**A table of minimum direct gaps for crystals that contain beryllium**

For 7 crystals that contain beryllium, we calculated the minimum direct gaps using PBE as implemented in FLEUR, and the results are collected here. Structural relaxation was done separately, with r2SCAN. The mean atomic mass is not a calculated result but follows directly from the formula.

| crystal | mean atomic mass (u) | minimum direct gap (eV) |
|---|---|---|
| BeHgS2 (R3m) | 68.43 | 0.9 |
| La2BeSb2Te (P-6m2) | 109.66 | 0.9 |
| Sc2BeP2S (P-6m2) | 32.16 | 1.1 |
| BeTe (zinc blende) | 68.31 | 3.6 |
| Be2C (antifluorite) | 10.01 | 4.1 |
| BeF2 (fluorite) | 15.67 | 7.6 |
| BeF2 (P3_121) | 15.67 | 8.8 |

Crystals with a higher mean atomic mass tend to have a smaller minimum direct gap. The trend does not hold for BeF2 (P3_121) and Be2C. Although BeF2 (P3_121) has the higher mean atomic mass (15.67 u versus 10.01 u), its minimum direct gap of 8.8 eV is larger than the 4.1 eV of Be2C.